The following table gives the volume per atom and band gap of 10 crystals of space group Cm. The values are results of rev-vdW-DF2 calculations carried out in Quantum ESPRESSO.

| crystal | volume per atom (Å³) | band gap (eV) |
|---|---|---|
| Cu2GeSnO4 | 15.39 | 0.00 |
| W3SeS5 | 18.46 | 0.93 |
| Mg2CdGeS4 | 19.02 | 0.00 |
| Mo3TeSe5 | 21.46 | 0.81 |
| ZrHf2Se5S | 24.78 | 0.42 |
| Cd2Si2As3I3 | 27.19 | 0.00 |
| Tl3AsSeS2 | 27.85 | 0.86 |
| SiTe3S | 27.98 | 0.00 |
| Ge2Sb4Te5Se3 | 29.20 | 0.34 |
| In6Sn3Te11Se | 30.91 | 0.00 |

The volume per atom and the band gap show no evident connection here. Tl3AsSeS2 and SiTe3S are close in volume per atom, at 27.85 Å³ and 27.98 Å³, yet distinctly apart in band gap, at 0.86 eV and 0.00 eV. The 6 crystals that contain selenium have a mean band gap of 0.56 eV, the remainder one of 0.00 eV.